# Crystals of three elements, calculated band gap, effective electron mass and effective hole mass

Calculations with PBE in Quantum ESPRESSO gave the band gap, effective electron mass and effective hole mass shown here. The set covers 11 crystals of three elements.

```
crystal      structure  band gap (eV)  electron mass (mₑ)  hole mass (mₑ)
Li6Br3N           I4/m           2.22               0.346           2.418
KBaI3              R-3           4.11               0.353           1.361
YAlN2            P-4m2           0.83               0.274           1.228
AlBiO3            R-3c           2.52               0.470           1.041
ScAlCl6            R-3           3.01               1.320           0.877
CsRbH2          P4/mmm           2.18               0.497           0.770
TiPtGe    half-Heusler           0.87               0.560           0.641
Zr2Pb3O7        I4/mmm           2.12               0.421           0.572
Sc5AlN6           P31m           0.77               0.477           0.385
MgZn3Se4          Pmm2           1.44               0.117           0.284
AlB6Sb7             R3           0.76               0.351           0.196
```

In most cases, where the effective hole mass is larger, the band gap is larger. The trend fails for YAlN2 against CsRbH2. Effective hole mass: 1.228 mₑ and 0.770 mₑ. Band gap: 0.83 eV and 2.18 eV. The band gap of YAlN2 is smaller despite the larger effective hole mass. Top of the range in band gap: KBaI3, 4.11 eV. Bottom: AlB6Sb7, 0.76 eV.